Listed below are the electron affinity and minimum direct gap of 14 films with (010) faces. All values are calculated, with r2SCAN as the method and VASP 6.6.1 as the program. Structural relaxation had been carried out in advance with PBEsol, and the resulting geometries were used as given.

```
crystal,crystal structure,film,electron affinity (eV),minimum direct gap (eV)
La3YO6(010),Cm,7.7 Å,0.93,3.38
NaHO(010),P2_1/m,5.1 Å,1.35,3.09
PbF2(010),Pnma,9.6 Å,1.66,4.74
ZrHfO4(010),Pmmn,8.9 Å,1.77,3.61
ScAlGaN3(010),Imm2,8.7 Å,2.22,2.39
ScAlN2(010),Pmmn,6.5 Å,2.45,1.67
InBr(010),Cmcm,6.0 Å,2.46,2.73
ZrO2(010),Pnma,8.0 Å,2.50,5.08
AlH3(010),Pnnm,3.7 Å,2.69,3.85
Al2AsP(010),Pmc2_1,6.8 Å,3.91,1.98
AlIn2Sb2As(010),Imm2,13.3 Å,3.93,0.88
AlGaInSb3(010),Cm,13.3 Å,3.95,1.09
AlInB2Sb4(010),Cm,4.0 Å,4.09,1.22
Pb4Te2SeS(010),C2/m,11.0 Å,4.17,0.56
```

The table shows a tendency for the minimum direct gap to decrease as the electron affinity increases, though not without exceptions. One departure from the trend concerns ZrO2(010) and NaHO(010). With an electron affinity of 2.50 eV, ZrO2(010) lies above NaHO(010) at 1.35 eV, but its minimum direct gap, 5.08 eV, is larger than that of NaHO(010), 3.09 eV. Another exception concerns AlH3(010) and ScAlGaN3(010). With an electron affinity of 2.69 eV, AlH3(010) exceeds ScAlGaN3(010) (2.22 eV) in this respect, but its minimum direct gap (3.85 eV) is larger than that of ScAlGaN3(010) (2.39 eV). A distinction can be drawn between the 3 crystals that contain antimony, with a mean electron affinity of 3.99 eV, and the rest, with 2.37 eV. Although the electron affinity of InBr(010) (2.46 eV) is close to that of ZrO2(010) (2.50 eV), their minimum direct gaps differ markedly, at 2.73 eV and 5.08 eV. Of the crystals in the table, Pb4Te2SeS(010) has the largest electron affinity, at 4.17 eV, and La3YO6(010) the smallest, at 0.93 eV.